Below are the mean nearest-neighbour distance, elastic constant C11 and bulk modulus for 13 crystals with the cubic Laves structure, calculated with PBEsol as implemented in Quantum ESPRESSO.

```
crystal,mean nearest-neighbour distance (Å),C11 (GPa),bulk modulus (GPa)
V2W,2.5866,395.4,252.0
HfW2,2.8196,351.9,237.5
ZrW2,2.8328,333.6,228.9
LaPt2,2.8951,242.3,166.6
ScNi2,2.5463,229.2,159.9
LiPt2,2.7439,228.3,156.3
ZrV2,2.7125,175.2,151.0
BaPt2,2.9552,182.8,126.2
CaPd2,2.8453,153.8,110.0
SrPd2,2.9080,136.8,97.7
ScAl2,2.8109,200.3,92.8
YAl2,2.9162,183.2,84.6
LaAl2,3.0128,147.2,71.9
```

There is a general tendency for the bulk modulus to be higher where the elastic constant C11 is higher, with some exceptions. One pair that goes against the trend is ScAl2 and ZrV2. The elastic constant C11 is 200.3 GPa for ScAl2 and 175.2 GPa for ZrV2, while the bulk modulus is 92.8 GPa and 151.0 GPa, so the bulk modulus of ScAl2 is lower despite its higher elastic constant C11. The bulk modulus is highest for V2W, at 252.0 GPa, and lowest for LaAl2, at 71.9 GPa. Going down the group in the series ScAl2 92.8 GPa, YAl2 84.6 GPa, LaAl2 71.9 GPa, the bulk modulus falls at every step. Splitting the table, the 3 crystals that contain tungsten come to a mean bulk modulus of 239.5 GPa, and the others to 121.7 GPa.